# Calculated mean nearest-neighbour distance, density of states near the Fermi level and density for crystals that contain beryllium

For 7 crystals that contain beryllium we computed the mean nearest-neighbour distance, density of states near the Fermi level and density with r2SCAN in GPAW 26.7.0, and the results are collected in the table.

| crystal | structure | mean nearest-neighbour distance (Å) | DOS within 0.2 eV of the Fermi level (states/eV per atom) | density (g/cm³) |
|---|---|---|---|---|
| MgBe4Au3 | R3 | 2.42 | 0.2 | 10.257 |
| BePbTeC | I2_12_12_1 | 2.13 | 0.4 | 6.141 |
| BaBe2Sb2 | I4/mmm | 2.75 | 0.0 | 5.393 |
| CaBe2Ge2 | P4/nmm | 2.49 | 0.1 | 4.245 |
| Be2Ge | antifluorite | 2.33 | 0.1 | 3.879 |
| BeSnS2 | P-4m2 | 2.31 | 0.2 | 3.688 |
| ScBe5 | P6/mmm | 2.27 | 0.3 | 2.377 |

The density of states near the Fermi level spans the range from 0.0 states/eV per atom for BaBe2Sb2 to 0.4 states/eV per atom for BePbTeC. A smaller mean nearest-neighbour distance is usually found in the crystals with a higher density of states near the Fermi level, although not in every case. The tendency does not hold for MgBe4Au3 and Be2Ge. The density of states near the Fermi level of MgBe4Au3 is higher, 0.2 states/eV per atom compared with 0.1 states/eV per atom, but its mean nearest-neighbour distance, 2.42 Å, is larger than that of Be2Ge, 2.33 Å.